**Calculated values of band gaps: crystals that contain fluorine**

This entry collects band gaps for 9 crystals that contain fluorine. The values come from r2SCAN calculations carried out in GPAW. The geometries come from an earlier relaxation with rev-vdW-DF2. Unlike the other columns, the mean atomic mass is fixed by the formula and was not calculated.

| crystal | structure | mean atomic mass (u) | band gap (eV) |
|---|---|---|---|
| MgSiF6 | P4/mmm | 21 | 2.29 |
| GeF2 | P2_12_12_1 | 37 | 4.46 |
| GeF2 | rutile | 37 | 3.18 |
| SrSnF4 | P4/nmm | 47 | 3.83 |
| MoPF | P-6m2 | 49 | 0.00 |
| Sn2PF | Pmn2_1 | 72 | 0.68 |
| CuBiNF | P3m1 | 76 | 0.55 |
| MoSbF | P-6m2 | 79 | 0.00 |
| MoBiF | P-6m2 | 108 | 0.00 |

There is a broad tendency for the band gap to fall as the mean atomic mass rises, with some exceptions. SrSnF4 does not follow this pattern: its mean atomic mass is higher than that of MgSiF6 (47 u against 21 u), yet its band gap is larger (3.83 eV against 2.29 eV). Comparing CuBiNF with MoPF gives a further exception. Although the mean atomic mass is higher for CuBiNF (76 u) than for MoPF (49 u), the band gap of CuBiNF (0.55 eV) is larger than that of MoPF (0.00 eV). Among the 3 crystals that contain molybdenum, the band gap averages 0.00 eV. Among the remaining crystals it averages 2.50 eV.